I used SIESTA 5.4.2 with WC to calculate the formation energy, band gap and volume per atom of the 8 crystals of space group R3m that contain oxygen in this table.

```
crystal    formation energy (eV/atom)  band gap (eV)  volume per atom (Å³)
BaHfO2F2                       -3.619           4.60                 14.32
ZrTiPb2O6                      -2.553           2.49                 13.30
TiSnPb2O6                      -1.950           2.51                 13.10
HfTiPb2O6                      -2.591           2.49                 13.10
SrHfO2F2                       -3.726           4.61                 13.07
BaTiO3                         -3.389           2.18                 12.78
CaHfO2F2                       -3.767           4.54                 12.06
GaCuO2                         -1.086           0.00                 12.00
```

SrHfO2F2 has the largest band gap in the table, 4.61 eV, and GaCuO2 has the smallest band gap, 0.00 eV. On the whole, the band gap is smaller where the formation energy is higher. TiSnPb2O6 and BaTiO3 go against this. TiSnPb2O6 has the higher formation energy of the two, -1.950 eV/atom compared with -3.389 eV/atom, but its band gap, 2.51 eV, is larger than the 2.18 eV of BaTiO3. Among the entries, 3 crystals contain fluorine. Their mean band gap is 4.58 eV, while the others average 1.93 eV. Going down the group in the series CaHfO2F2 4.54 eV, SrHfO2F2 4.61 eV, BaHfO2F2 4.60 eV, the band gap neither rises nor falls all the way.